The table below lists 13 crystals of four elements with their elastic constant C11, mean nearest-neighbour distance and elastic constant C13. All values were calculated with PBE in CP2K.

| crystal | C11 (GPa) | mean nearest-neighbour distance (Å) | C13 (GPa) |
|---|---|---|---|
| YTi2NbO8 (I-4) | 314 | 1.9094 | 109 |
| Sc2InBiN4 (P4/mmm) | 287 | 2.3748 | 93 |
| SrZrSeO2 (P4/mmm) | 263 | 2.4080 | 27 |
| Ba2ZrSnO6 (P4/mmm) | 258 | 2.2838 | 74 |
| MgCdSn2O6 (R3) | 247 | 2.1022 | 66 |
| BaZrSeO2 (P4/mmm) | 223 | 2.4520 | 28 |
| NiPtSiGe (P4mm) | 173 | 2.4842 | 105 |
| LaAgBiSb (P4/nmm) | 103 | 3.1110 | 42 |
| LaSc2S4I (P4/mmm) | 84 | 2.6161 | 31 |
| CaZnAsI (R3m) | 80 | 2.8009 | 4 |
| Cd2HgSeS2 (P3m1) | 74 | 2.6035 | 33 |
| CdHgSeS (P3m1) | 68 | 2.6161 | 32 |
| LiCuIBr (R3m) | 42 | 2.5657 | 16 |

Looking at the elastic constant C11 column, the values range from 42 GPa for LiCuIBr up to 314 GPa for YTi2NbO8. The mean nearest-neighbour distance and the elastic constant C11 tend to move in opposite directions: where the mean nearest-neighbour distance is larger, the elastic constant C11 is usually lower. LaAgBiSb and LiCuIBr go against this tendency. With a mean nearest-neighbour distance of 3.1110 Å, LaAgBiSb is above LiCuIBr (2.5657 Å), while the elastic constant C11 of LaAgBiSb, 103 GPa, is higher than that of LiCuIBr, 42 GPa.